**Calculated transverse speed of sound, longitudinal speed of sound and bulk modulus of crystals that contain indium**

The following table gives transverse speed of sound, longitudinal speed of sound and bulk modulus for each of 7 crystals that contain indium, as calculated at the PBEsol level in GPAW.

```
crystal       structure  transverse speed of sound (km/s)  longitudinal speed of sound (km/s)  bulk modulus (GPa)
LiIn3        Cu3Au type                              1.45                                3.04                42.4
AlIn3As4           Pmm2                              2.38                                4.38                60.5
GaInCdSiAs4         I-4                              2.51                                4.56                65.5
Ga3InAs4          P-4m2                              2.60                                4.59                64.6
AlIn3N4            P3m1                              3.13                                6.08               149.7
Y2ScInN4           P4mm                              4.15                                7.15               174.5
Sc5InN6          P4/mmm                              5.38                                8.89               207.9
```

There is a general tendency for the transverse speed of sound to be higher in crystals whose bulk modulus is higher. Against this trend, GaInCdSiAs4 has a higher bulk modulus than Ga3InAs4 (65.5 GPa versus 64.6 GPa), and still the transverse speed of sound of GaInCdSiAs4 is lower: 2.51 km/s against 2.60 km/s. Among these crystals, Sc5InN6 has the highest bulk modulus (207.9 GPa), while LiIn3 has the lowest (42.4 GPa). Averaged over the 3 crystals that contain nitrogen, the bulk modulus is 177.4 GPa. For the remaining crystals the average is 58.2 GPa.